Each row is one of 12 crystals of space group R3m, and the columns give the mean nearest-neighbour distance and minimum direct gap. The numbers are calculated, using PBEsol as implemented in VASP.

| crystal | mean nearest-neighbour distance (Å) | minimum direct gap (eV) |
|---|---|---|
| KPCO | 1.73 | 3.55 |
| Ti3GeO8 | 1.78 | 3.51 |
| Al6GaN7 | 1.90 | 3.22 |
| Ga2O3 | 1.95 | 1.93 |
| Sc2Al2InN5 | 2.15 | 1.63 |
| VCoNiSi3 | 2.31 | 0.85 |
| Y3AlInN5 | 2.32 | 1.37 |
| Si13Ge | 2.35 | 1.35 |
| Al4CdAs4S | 2.43 | 1.44 |
| Ti5Pt5Si2Ge3 | 2.53 | 1.25 |
| Cs2TeBr3Cl3 | 2.87 | 2.48 |
| BaSnPCl | 2.91 | 1.12 |

As a rough pattern, crystals with a larger minimum direct gap tend to have a smaller mean nearest-neighbour distance, though not every pair follows it. Cs2TeBr3Cl3 and VCoNiSi3 go against the trend. Cs2TeBr3Cl3 has the larger minimum direct gap of the two (2.48 eV versus 0.85 eV), but its mean nearest-neighbour distance of 2.87 Å is larger than the 2.31 Å we get for VCoNiSi3.